The table below holds gap between filled and empty levels and maximum atomic spin moment for 6 point defects in crystals that contain sulfur. All values were calculated with PBEsol0 using VASP. Before the runs, all structures had been relaxed with PBE.

```
crystal	crystal structure	defect	gap between filled and empty levels (eV)	max. spin moment of an atom (μB)
AlInHgSe2S2	C2	Ag-doped, cell of 35 atoms	1.218	0.165
Li4SeS	R-3m	N-doped, cell of 24 atoms	1.587	0.552
Cd2HgS3	Imm2	Sb-doped, cell of 30 atoms	1.102	0.242
KCrP2S7	C2	14.3% As	2.483	3.085
Sn2SeS3	Ima2	Fe-doped, cell of 24 atoms	1.711	2.493
MgCd2S3	I-4m2	Sb-doped, cell of 30 atoms	1.409	0.268
```

Crystals with a larger gap between filled and empty levels mostly have a larger maximum atomic spin moment as well. Exception: Ag-doped AlInHgSe2S2 has the larger gap between filled and empty levels (1.218 eV vs 1.102 eV for Sb-doped Cd2HgS3), but its maximum atomic spin moment is smaller (0.165 μB vs 0.242 μB).